### Table of crystals of four elements with computed mean nearest-neighbour distance, net spin moment per atom and formation energy

Here we have 6 crystals of four elements. Their mean nearest-neighbour distance, net spin moment per atom and formation energy were computed with r2SCAN+rVV10, using VASP.

```
crystal,structure,mean nearest-neighbour distance (Å),net moment per atom (μB),formation energy (eV/atom)
VWSe2S2,P3m1,2.43,0.161,-0.70
Cr2SI2O,Pmm2,2.37,1.000,-1.14
VMoP2F2,P-6m2,2.34,0.110,-0.77
ZrCrCN,R3m,2.18,0.683,-0.97
ZnCdCuO3,P4mm,2.03,0.024,-0.87
NiH12N6O4,C2/m,1.13,0.087,-0.48
```

There is a clear tendency in the table for a larger mean nearest-neighbour distance to come with a larger net spin moment per atom. The tendency does not hold for VWSe2S2 compared with Cr2SI2O. Although the mean nearest-neighbour distance of VWSe2S2 is larger, at 2.43 Å against 2.37 Å, its net spin moment per atom of 0.161 μB is smaller than the 1.000 μB of Cr2SI2O. Compare Cr2SI2O and VMoP2F2: almost equal in mean nearest-neighbour distance (2.37 Å against 2.34 Å), but well apart in net spin moment per atom (1.000 μB against 0.110 μB).